**Crystals of space group I4_1/amd: lattice parameter a and density of states near the Fermi level**

This table records the lattice parameter a and density of states near the Fermi level calculated for 7 crystals of space group I4_1/amd. VASP was used with rev-vdW-DF2 throughout. The column of mean atomic mass was derived from the formulas alone.

| crystal | mean atomic mass (u) | a (Å) | DOS within 0.2 eV of the Fermi level (states/eV per atom) |
|---|---|---|---|
| CuO2 | 31.85 | 3.782 | 1.021 |
| MoO2 | 42.65 | 3.903 | 0.553 |
| CrB | 31.40 | 2.906 | 0.536 |
| TaO2 | 70.98 | 4.030 | 0.225 |
| FeB | 33.33 | 2.918 | 0.729 |
| WB | 97.33 | 3.137 | 0.306 |
| MoB | 53.38 | 3.119 | 0.338 |

Where the density of states near the Fermi level was higher, the mean atomic mass was usually lower. FeB and CrB went against this. With a density of states near the Fermi level of 0.729 states/eV per atom, FeB exceeded CrB, at 0.536 states/eV per atom, yet the mean atomic mass of FeB was 33.33 u and thus higher than the 31.40 u of CrB. The series CrB 0.536 states/eV per atom, MoB 0.338 states/eV per atom, WB 0.306 states/eV per atom differed in one element only, taken from successive rows of one group. Each step down gave a lower density of states near the Fermi level.